For 12 point defects in crystals that contain phosphorus, the substitution energy and distance to the site's neighbours were calculated with PET-MAD-S 1.6+D3(BJ) using UPET, and the table gives the results.

| crystal | crystal structure | defect | substitution energy (eV) | mean distance to neighbours (Å) |
|---|---|---|---|---|
| Al2GaAs2P | P3m1 | S-doped, cell of 24 atoms | -0.68 | 2.440 |
| In6As5P | C222 | Te-doped, cell of 24 atoms | -0.17 | 2.869 |
| Au2P3 | C2/m | Cd-doped, cell of 30 atoms | 0.10 | 2.480 |
| AlGaIn2As2P2 | Cm | Zn-doped, cell of 32 atoms | 0.22 | 2.376 |
| Ga5AsP4 | Cm | Mg-doped, cell of 30 atoms | 0.28 | 2.470 |
| Al5As3P2 | R3m | Te-doped, cell of 30 atoms | 0.47 | 2.659 |
| Ga4AsP3 | Amm2 | Ge-doped, cell of 32 atoms | 0.96 | 2.375 |
| Al5As2P3 | I-4m2 | Zn-doped, cell of 50 atoms | 0.98 | 2.416 |
| Al2GaP3 | P3m1 | Cd-doped, cell of 24 atoms | 1.46 | 2.482 |
| Al2PN | P3m1 | Pb-doped, cell of 36 atoms | 2.31 | 2.549 |
| Ga5As3P2 | R3m | C-doped, cell of 40 atoms | 2.66 | 2.051 |
| TaNbP4 | Cm | Sn-doped, cell of 36 atoms | 3.78 | 2.898 |

The substitution energy and the distance to the site's neighbours vary here without an evident connection. The highest substitution energy in the table belongs to Sn-doped TaNbP4, at 3.78 eV, and the lowest to S-doped Al2GaAs2P, at -0.68 eV. The defects are neutral. Their energies refer to atoms exchanged with the pure elements.